## Calculated density, formation energy and volume per atom for crystals of space group P3m1

This brief covers 12 crystals of space group P3m1. Their density, formation energy and volume per atom were calculated with PBEsol, run in GPAW 26.7.0. Unlike the other columns, the mean atomic mass comes from the formula alone.

| crystal | density (g/cm³) | formation energy (eV/atom) | mean atomic mass (u) | volume per atom (Å³) |
|---|---|---|---|---|
| Ta2WMo2C5 | 12.465 | -0.229 | 79.8 | 10.63 |
| Ta3Al2Mo3C4 | 10.245 | -0.441 | 77.7 | 12.60 |
| ZrVWC3 | 9.552 | -0.420 | 60.3 | 10.49 |
| Pd3Pt2Si3Ge2 | 9.366 | -0.232 | 93.9 | 16.65 |
| AlIn2Bi3 | 6.853 | 0.069 | 147.3 | 35.68 |
| In3Bi2Sb | 6.713 | 0.003 | 147.4 | 36.45 |
| LaAgTeO | 6.452 | -1.496 | 97.6 | 25.12 |
| YScInN3 | 6.386 | -1.226 | 48.5 | 12.60 |
| Ge7SnC4 | 5.872 | 0.613 | 56.3 | 15.91 |
| Si9GePb2C12 | 5.291 | 0.179 | 36.8 | 11.56 |
| Zn6TeSeS4 | 4.777 | -0.688 | 60.6 | 21.06 |
| NbSi5C6 | 3.852 | -0.083 | 25.4 | 10.97 |

Ge7SnC4 has the highest formation energy (0.613 eV/atom), while LaAgTeO has the lowest formation energy (-1.496 eV/atom). Sorting by formation energy does not bring the density into any clear order. Averaged over the 3 crystals that contain germanium, the formation energy is 0.187 eV/atom. The remaining crystals average -0.501 eV/atom.